For 7 nitrogen-doped crystals we have calculated the distance to the site's neighbours and change in volume per atom with r2SCAN+rVV10, and the runs were done in VASP 6.6.1. The results are tabulated below.

| crystal | crystal structure | defect | mean distance to neighbours (Å) | change in volume (%) |
|---|---|---|---|---|
| Si4SnC | P3m1 | N-doped, −1.6% biaxial strain in the (0001) plane, cell of 24 atoms | 2.161 | -0.579 |
| Si2GeC | P3m1 | N-doped, cell of 32 atoms | 2.065 | 0.459 |
| WMoSe2S2 | P-6m2 | N-doped, cell of 24 atoms | 2.019 | -1.412 |
| Mo2TeSeS2 | P3m1 | N-doped, cell of 36 atoms | 1.991 | -1.095 |
| WMoO6 | Pm | N-doped, cell of 32 atoms | 1.979 | 0.772 |
| NiIClO8 | R3 | N-doped, cell of 33 atoms | 1.493 | 0.422 |
| PbC2O4 | P-1 | N-doped, cell of 28 atoms | 1.301 | -0.665 |

The distance to the site's neighbours is largest for N-doped Si4SnC (2.161 Å) and smallest for N-doped PbC2O4 (1.301 Å). Sorting by distance to the site's neighbours does not bring the change in volume per atom into any recognisable order here. Nearly matching distance to the site's neighbours values, 1.991 Å for N-doped Mo2TeSeS2 and 1.979 Å for N-doped WMoO6, sit alongside a clear difference in change in volume per atom, -1.095 % against 0.772 %. Averaged over the 3 crystals that contain oxygen, the distance to the site's neighbours is 1.591 Å. For the remainder the average is 2.059 Å.